I ran LDA calculations in VASP for 14 point defects in crystals that contain nitrogen. The table gives the resulting distance to the site's neighbours and maximum atomic spin moment for each of them.

| crystal | crystal structure | defect | mean distance to neighbours (Å) | max. spin moment of an atom (μB) |
|---|---|---|---|---|
| BN | – | Si-doped, sheet, cell of 32 atoms | 1.7030 | 0.23 |
| Si3N4 | P31c | C-doped, cell of 28 atoms | 1.8060 | 0.34 |
| SiGeN2O | Cc | 16.7% Al | 1.8142 | 0.12 |
| Si9Ge3N16 | P1 | C-doped, cell of 28 atoms | 1.8200 | 0.34 |
| Si2N2O | Cmc2_1 | F-doped, cell of 30 atoms | 1.8590 | 0.12 |
| Li5ScTeN2 | P4/mmm | Co-doped, cell of 36 atoms | 1.8612 | 2.03 |
| Ge3N4 | Fd-3m | V-doped, cell of 28 atoms | 1.8715 | 0.77 |
| Ga2InN3 | P3m1 | Fe-doped, cell of 24 atoms | 1.9572 | 3.63 |
| Al5GaN6 | P31m | 6.67% Zn | 1.9788 | 0.12 |
| Mn2CrGaN | Pmm2 | 25% Ti | 1.9907 | 0.95 |
| CrMoN2 | P3m1 | 25% Mn | 2.0222 | 1.50 |
| MgGeN2 | Pna2_1 | 12.5% C | 2.0254 | 0.34 |
| ScAl5N6 | R3 | Pb-doped, cell of 48 atoms | 2.2454 | 0.16 |
| GaAlN2 | P-4m2 | Si-doped, cell of 32 atoms | 2.2458 | 0.20 |

Among these crystals, knowing the maximum atomic spin moment tells me little about the distance to the site's neighbours.